### Results for films that contain tantalum: work function and maximum atomic spin moment

The table below lists the work function and maximum atomic spin moment of 6 films that contain tantalum, calculated with PBE in GPAW.

```
crystal         crystal structure                     film  work function (eV)  max. spin moment of an atom (μB)
Ta3V2N5(10-10)                  –    8 Å, V at the surface                3.77                             1.216
TaFeN2(11-20)               P-6m2                    4.4 Å                4.03                             3.122
TiTaO4(010)                  Cmmm                    6.8 Å                3.98                             0.661
TaCrO4(100)                  Cmmm                   13.0 Å                4.99                             2.716
TaNi2Cu3(111)                   –  13 Å, Ta at the surface                3.93                             0.392
Ti4TaAl8(001)                   –   8 Å, Ti at the surface                3.68                             0.476
```

Crystals with a larger work function tend to have a larger maximum atomic spin moment as well, although the trend is not perfect. TiTaO4(010) and Ta3V2N5(10-10) go against this tendency. The work function is larger for TiTaO4(010) (3.98 eV) than for Ta3V2N5(10-10) (3.77 eV), whereas the maximum atomic spin moment of TiTaO4(010), 0.661 μB, is smaller than that of Ta3V2N5(10-10), 1.216 μB.

The work function ranges from 3.68 eV for Ti4TaAl8(001) to 4.99 eV for TaCrO4(100). A similar work function does not imply a similar maximum atomic spin moment. For TaFeN2(11-20) and TiTaO4(010) the work functions are 4.03 eV and 3.98 eV, whereas the maximum atomic spin moments are 3.122 μB and 0.661 μB.